Tabulated density of states near the Fermi level and Fermi velocity for crystals that contain aluminium

In the table that follows, 6 crystals that contain aluminium are listed together with their density of states near the Fermi level and Fermi velocity, as calculated with PBEsol+SOC in VASP. The crystal structures had been relaxed beforehand with r2SCAN. The column of mean atomic masses is derived from the formulae and does not depend on the calculations.

```
crystal   structure  DOS within 0.2 eV of the Fermi level (states/eV per atom)  mean atomic mass (u)  mean Fermi velocity (×10⁵ m/s)
NbAlRhMo       P4mm                                                      0.828                  79.7                             2.8
NbAlRhW        P4mm                                                      0.759                 101.7                             2.8
NbAlRhRu       P4mm                                                      0.643                  81.0                             4.0
NbAlCuRh       P4mm                                                      0.640                  71.6                             4.0
Ti2AlN          R3m                                                      0.473                  34.2                             3.4
NbAlC2       P4/mmm                                                      0.230                  36.0                             4.8
```

Crystals with a higher Fermi velocity tend to have a lower density of states near the Fermi level. An exception is provided by NbAlRhRu and Ti2AlN. The Fermi velocity is higher for NbAlRhRu, at 4.0 ×10⁵ m/s compared with 3.4 ×10⁵ m/s, yet the density of states near the Fermi level of NbAlRhRu is higher, at 0.643 states/eV per atom compared with 0.473 states/eV per atom. The density of states near the Fermi level ranges from 0.230 states/eV per atom for NbAlC2 to 0.828 states/eV per atom for NbAlRhMo.

Calculations of this kind do not show whether all of these crystals can be made, and some of them exist only on paper.